**Crystals of space group Pmn2_1: calculated densities of states near the Fermi level**

For 7 crystals of space group Pmn2_1, we calculated the densities of states near the Fermi level with PBE+rVV10L, using VASP, and the results are collected in the table below. The crystal structures used here had been relaxed beforehand with a different method, PBEsol. The mean atomic mass listed here is fixed by the formula and is therefore not an outcome of the calculations.

| crystal | DOS within 0.2 eV of the Fermi level (states/eV per atom) | mean atomic mass (u) |
|---|---|---|
| TiPtSi2 | 0.35 | 74.8 |
| TiPdSi2 | 0.41 | 52.6 |
| NiPdSi2 | 0.29 | 55.3 |
| NiPtGe2 | 0.31 | 99.8 |
| CuAg2Sn | 0.25 | 99.5 |
| ZrTiSi2 | 0.29 | 48.8 |
| Cu2AgSn | 0.29 | 88.4 |

The highest density of states near the Fermi level in the table belongs to TiPdSi2 (0.41 states/eV per atom), and the lowest belongs to CuAg2Sn (0.25 states/eV per atom). The mean atomic mass does not follow the density of states near the Fermi level in any evident way across this set.